Crystals of three elements and their degree of spin polarisation near the Fermi level, net spin moment per atom and density of states near the Fermi level

The degree of spin polarisation near the Fermi level, net spin moment per atom and density of states near the Fermi level shown here for 20 crystals of three elements were obtained by calculation, with WC as the method and FLEUR MaX-R8.1 as the program. The geometry of each crystal comes from an earlier relaxation with PBEsol. The mean atomic mass is not a calculated result. It follows directly from the formula.

```
crystal,structure,degree of spin polarisation (%),mean atomic mass (u),net moment per atom (μB),DOS within 0.2 eV of the Fermi level (states/eV per atom)
ErAgSn,half-Heusler,94.30,131.28,0.859,6.2
NdAuPb,P6_3/mmc,89.73,182.80,1.226,4.1
CsNdTe2,R-3m,100.00,133.09,0.750,4.0
Co2MoSi,Heusler,30.63,60.48,0.592,1.7
Co2RhIr,Cm,4.13,103.25,0.598,1.4
GdCoNi4,Cmmm,51.04,75.16,1.606,1.2
MnCoNi6,P4/mmm,59.13,58.25,1.090,1.2
Fe6PdPt,P4/mmm,48.00,79.57,2.036,1.1
Co3Cu3Bi2,Amm2,62.47,98.17,0.530,1.1
FeNi2Pt,Pmmm,53.47,92.08,1.070,1.1
Co3Ni3Cu2,Pmm2,66.99,60.00,0.817,1.1
Co2NiPt,C2/m,66.47,92.91,1.093,1.0
Co2Cu2Ag,C2/m,66.30,70.57,0.654,0.9
FeNiPt2,P4/mmm,53.53,126.17,1.165,0.9
FeNiB,Ima2,32.81,41.78,0.678,0.8
Zn2CrFe,P4/mmm,28.27,59.65,1.254,0.8
FeCuPt2,P4/mmm,58.33,127.39,0.989,0.8
CrRuAs2,Pmc2_1,5.26,75.73,0.572,0.7
Fe2CoPd5,P4/mmm,54.18,87.84,1.215,0.7
MnNiSb,half-Heusler,94.54,78.46,1.333,0.2
```

The net spin moment per atom spans from 0.530 μB for Co3Cu3Bi2 up to 2.036 μB for Fe6PdPt. In this set, the degree of spin polarisation near the Fermi level does not follow the net spin moment per atom in any recognisable way. Averaged over the 5 crystals that contain platinum, the net spin moment per atom comes to 1.271 μB. For the remaining crystals the mean is 0.918 μB.